Listed here are 6 crystals that contain tellurium together with their effective hole mass and band gap. The values come from LDA calculations run in FLEUR. The structures used here come from an earlier relaxation with r2SCAN+D3(BJ). The mean atomic mass comes from the formula of each crystal rather than from the calculations.

```json
[
  {"crystal": "Bi2Te3 (R-3m)", "mean atomic mass (u)": 160.15, "hole mass (mₑ)": 0.1, "band gap (eV)": 0.34},
  {"crystal": "W2Te2SeS (P3m1)", "mean atomic mass (u)": 122.32, "hole mass (mₑ)": 0.9, "band gap (eV)": 0.42},
  {"crystal": "Sn4TeS7 (P3m1)", "mean atomic mass (u)": 68.91, "hole mass (mₑ)": 0.5, "band gap (eV)": 0.64},
  {"crystal": "BiSbTeSe2 (R3m)", "mean atomic mass (u)": 123.26, "hole mass (mₑ)": 0.3, "band gap (eV)": 0.46},
  {"crystal": "CdPbTe2 (R3m)", "mean atomic mass (u)": 143.70, "hole mass (mₑ)": 0.4, "band gap (eV)": 0.47},
  {"crystal": "BiTeF (P6_3mc)", "mean atomic mass (u)": 118.53, "hole mass (mₑ)": 0.4, "band gap (eV)": 0.96}
]
```

Crystals with a larger effective hole mass tend to have a lower mean atomic mass. One exception is W2Te2SeS. Its effective hole mass of 0.9 mₑ is larger than the 0.5 mₑ of Sn4TeS7, but its mean atomic mass, 122.32 u, is higher than that of Sn4TeS7, 68.91 u. On average, the effective hole mass is 0.3 mₑ for the 3 crystals that contain bismuth, and 0.6 mₑ for the rest. Of all entries, Bi2Te3 shows the smallest effective hole mass, 0.1 mₑ, while W2Te2SeS shows the largest, 0.9 mₑ.